Below are the density of states near the Fermi level, work function and net spin moment per atom of 6 films with (010) faces, all calculated with revPBE in SIESTA. Before these calculations, I relaxed the structures with PBE.

```
crystal         crystal structure                     film  DOS within 0.2 eV of the Fermi level (states/eV per atom)  work function (eV)  net moment per atom (μB)
FeCo(010)                    Cmme                    4.0 Å                                                      0.908               4.482                      2.32
Fe3Sn2Sb4(010)                  –  10 Å, Sn at the surface                                                      0.851               3.836                      0.59
Fe3Sb4As2(010)                  –  10 Å, As at the surface                                                      0.747               4.637                      0.54
FeSb2(010)                      –  10 Å, Sb at the surface                                                      0.760               4.496                      0.53
TiRuO4(010)                  Cmmm                   13.3 Å                                                      0.529               5.737                      0.21
Fe3Sb4P2(010)                   –   10 Å, P at the surface                                                      0.623               4.455                      0.16
```

Crystals with a higher density of states near the Fermi level mostly have a larger net spin moment per atom as well, though not in every case. Against this, FeSb2(010) has a higher density of states near the Fermi level than Fe3Sb4As2(010) (0.760 states/eV per atom against 0.747 states/eV per atom), while its net spin moment per atom is smaller: 0.53 μB against 0.54 μB. FeCo(010) has the largest net spin moment per atom in the table, at 2.32 μB, and Fe3Sb4P2(010) the smallest, at 0.16 μB.